Work function, density of states near the Fermi level, surface energy and mean nearest-neighbour distance for a set of films with (001) faces that contain indium

Using VASP with PBEsol, we calculated the work function, density of states near the Fermi level, surface energy and mean nearest-neighbour distance of 9 films with (001) faces that contain indium. The results are tabulated here.

| crystal | crystal structure | film | work function (eV) | DOS within 0.2 eV of the Fermi level (states/eV per atom) | surface energy (J/m²) | mean nearest-neighbour distance (Å) |
|---|---|---|---|---|---|---|
| Ta4InTe4Se4(001) | F-43m | 16.5 Å | 4.65 | 0.44 | 0.3 | 2.602 |
| In2Cd(001) | C2/m | 22.8 Å | 4.05 | 0.44 | 0.4 | 3.150 |
| InAs(001) | rock salt | 14.1 Å | 4.64 | 0.60 | 0.5 | 2.792 |
| In(001) | I4/mmm | 13.5 Å | 4.11 | 0.43 | 0.5 | 3.269 |
| GaIn2(001) | I4/mmm | 6.3 Å | 4.15 | 0.58 | 0.5 | 3.057 |
| In2AuSb2(001) | P2/c | 8.6 Å | 4.30 | 0.38 | 0.5 | 2.704 |
| InP(001) | rock salt | 8.2 Å | 4.85 | 0.57 | 0.5 | 2.692 |
| InAu3(001) | Pmmn | 10.3 Å | 4.67 | 0.34 | 0.7 | 2.836 |
| In2Ni3Sb2(001) | C2/m | 9.9 Å | 3.94 | 0.45 | 0.8 | 2.511 |

With 0.60 states/eV per atom, the density of states near the Fermi level of InAs(001) is the highest in the set. At the other end, InAu3(001) has 0.34 states/eV per atom. In this set, density of states near the Fermi level and mean nearest-neighbour distance appear unrelated.